Crystals that contain indium: refractive index and band gap

This section looks at 6 crystals that contain indium. For each of them, the refractive index and band gap were calculated with r2SCAN, using the unnamed code.

<table>
<tr><th>crystal</th><th>long-wavelength refractive index</th><th>band gap (eV)</th></tr>
<tr><td>Ga2InAg3S6 (C2/m)</td><td>2.6</td><td>1.40</td></tr>
<tr><td>AlGaIn2P4 (Cm)</td><td>3.0</td><td>1.66</td></tr>
<tr><td>Al2In2AsP3 (Pmm2)</td><td>2.9</td><td>1.71</td></tr>
<tr><td>Sc3GaIn2N6 (R3)</td><td>2.5</td><td>1.99</td></tr>
<tr><td>NbIn2SbO8 (Cm)</td><td>2.0</td><td>2.57</td></tr>
<tr><td>CsInS2 (I4/mcm)</td><td>2.1</td><td>2.66</td></tr>
</table>

- Among these crystals, the refractive index is highest for AlGaIn2P4 (3.0) and lowest for NbIn2SbO8 (2.0).
- Crystals with a higher refractive index mostly have a smaller band gap, although this is a tendency and not a strict rule.
- AlGaIn2P4 and Ga2InAg3S6 go against this tendency. AlGaIn2P4 has the higher refractive index of the two (3.0 against 2.6), but its band gap (1.66 eV) is larger than that of Ga2InAg3S6 (1.40 eV).